Computed surface energy and work function for films with (110) faces

The table lists the surface energy and work function of 13 films with (110) faces, calculated with PBE in Quantum ESPRESSO.

| crystal | crystal structure | film | surface energy (J/m²) | work function (eV) |
|---|---|---|---|---|
| TaNbTc2(110) | Heusler | 6.8 Å | 2.88 | 4.652 |
| HfTaSi(110) | Fmmm | 6.7 Å | 2.44 | 3.665 |
| TaNbRu2(110) | P4/mmm | 8.7 Å | 2.37 | 4.636 |
| TaNb3(110) | Fm-3m | 7.0 Å | 2.17 | 4.635 |
| Mo6C5(110) | C2/m | 13.3 Å | 1.87 | 3.967 |
| Hf2CuPt(110) | P4/mmm | 4.7 Å | 1.65 | 4.043 |
| YAlSi(110) | Cmcm | 3.7 Å | 1.37 | 3.184 |
| HfTiCN(110) | P4/mmm | 9.0 Å | 1.30 | 3.204 |
| RuGe(110) | CsCl type | 8.6 Å | 1.30 | 4.764 |
| CrAu4(110) | I4/m | 4.6 Å | 0.97 | 5.095 |
| AlBAs2(110) | C2/m | 10.5 Å | 0.89 | 4.731 |
| La2CuSi(110) | P4/mmm | 7.7 Å | 0.73 | 3.256 |
| InAuSn(110) | I4mm | 11.6 Å | 0.29 | 4.222 |

Knowing the surface energy of a crystal here says little about its work function.